Calculations with LDA in SIESTA give the mean nearest-neighbour distance and minimum optical phonon frequency of the 17 crystals of two elements listed below.

| crystal | mean nearest-neighbour distance (Å) | min. optical phonon at Γ (cm⁻¹) |
|---|---|---|
| In4Pt (Im-3m) | 2.70 | -39.7 |
| VAl2 (P6/mmm) | 2.53 | -27.0 |
| GeO2 (rutile) | 1.89 | 104.3 |
| BiSb (R3m) | 3.00 | 77.6 |
| NiCu3 (Cu3Au type) | 2.46 | 195.6 |
| PtS (P4_2/mmc) | 2.30 | 103.0 |
| Al3Au (Cu3Au type) | 2.81 | 80.6 |
| GaS (R-3m) | 2.33 | 72.9 |
| Ag3Au (Cu3Au type) | 2.85 | 110.2 |
| Si5Ge3 (P-43m) | 2.37 | 95.0 |
| Ti3In (Cu3Au type) | 2.88 | 162.9 |
| Au3Sn (P-6m2) | 2.88 | 33.0 |
| Li3As (P6/mmm) | 2.49 | 78.3 |
| NbMo (Cmmm) | 2.74 | 197.1 |
| In2Ni (I4/mcm) | 2.67 | 91.0 |
| Ga2Ru (P4/mmm) | 2.51 | 123.7 |
| TiMo (Cmmm) | 2.62 | 181.9 |

In this table, the mean nearest-neighbour distance and the minimum optical phonon frequency show no clear relation. The mean nearest-neighbour distance ranges from 1.89 Å for GeO2 to 3.00 Å for BiSb.

Phonon frequencies below zero in the table are imaginary frequencies. Their presence means the structure cannot be stable in this form.